**Films with (11-20) faces and their work function and density of states near the Fermi level**

For 12 films with (11-20) faces, we calculated the work function and density of states near the Fermi level with r2SCAN+rVV10, running VASP. Here is what came out. Before these calculations, we relaxed all structures with PBEsol.

| crystal | crystal structure | film | work function (eV) | DOS within 0.2 eV of the Fermi level (states/eV per atom) |
|---|---|---|---|---|
| WMoN2(11-20) | P-6m2 | 7.1 Å | 4.54 | 0.540 |
| AlAgAu(11-20) | R3m | 7.4 Å | 4.53 | 0.280 |
| RuMoN2(11-20) | P6_3/mmc | 5.7 Å | 4.42 | 0.564 |
| FePdSi4(11-20) | R-3m | 7.5 Å | 4.88 | 0.491 |
| Zr2Hf2C3N(11-20) | R-3m | 4.9 Å | 3.48 | 0.415 |
| Zr2InC(11-20) | P6_3/mmc | 5.0 Å | 3.62 | 0.668 |
| CoNi(11-20) | R-3m | 3.7 Å | 4.43 | 1.027 |
| Al2NiAg(11-20) | R-3m | 5.6 Å | 4.35 | 0.528 |
| ZrTi2WC4(11-20) | R-3m | 4.7 Å | 4.00 | 0.470 |
| CaSi2(11-20) | R-3m | 5.8 Å | 3.74 | 0.416 |
| CrB2(11-20) | P6/mmm | 5.9 Å | 5.57 | 0.294 |
| CoPtO2(11-20) | R-3m | 4.2 Å | 4.76 | 0.566 |

Put side by side, the density of states near the Fermi level and work function values show no clear pattern. None of the other crystals reaches the density of states near the Fermi level of CoNi(11-20), which is 1.027 states/eV per atom, and none goes below that of AlAgAu(11-20), which is 0.280 states/eV per atom.